Computed basal-plane product of resistivity and mean free path, lattice parameter c and density for crystals of space group I422

Using the unnamed code at the PBEsol level, we obtained the basal-plane product of resistivity and mean free path, lattice parameter c and density of 6 crystals of space group I422, as listed below.

```
crystal,basal-plane product of resistivity and mean free path (×10⁻¹⁶ Ω m²),c (Å),density (g/cm³)
CuPt4Ir,18.44,4.845,19.1
Al4CuIr,10.14,4.957,6.7
Ga4CuIr,9.63,5.018,9.7
Al4CuPt,9.38,4.936,6.7
Al4CuRh,8.92,4.981,5.1
Al4CuRu,8.00,5.119,5.0
```

Among the crystals listed, the largest basal-plane product of resistivity and mean free path is found for CuPt4Ir, at 18.44 ×10⁻¹⁶ Ω m², while Al4CuRu has the smallest, at 8.00 ×10⁻¹⁶ Ω m². Crystals with a larger basal-plane product of resistivity and mean free path tend to have a higher density as well. Exceptions do occur. Al4CuIr has a larger basal-plane product of resistivity and mean free path than Ga4CuIr (10.14 ×10⁻¹⁶ Ω m² against 9.63 ×10⁻¹⁶ Ω m²), yet its density is lower (6.7 g/cm³ against 9.7 g/cm³). Of the crystals in the table, 3 contain iridium. Their mean basal-plane product of resistivity and mean free path is 12.74 ×10⁻¹⁶ Ω m², whereas that of the others is 8.77 ×10⁻¹⁶ Ω m².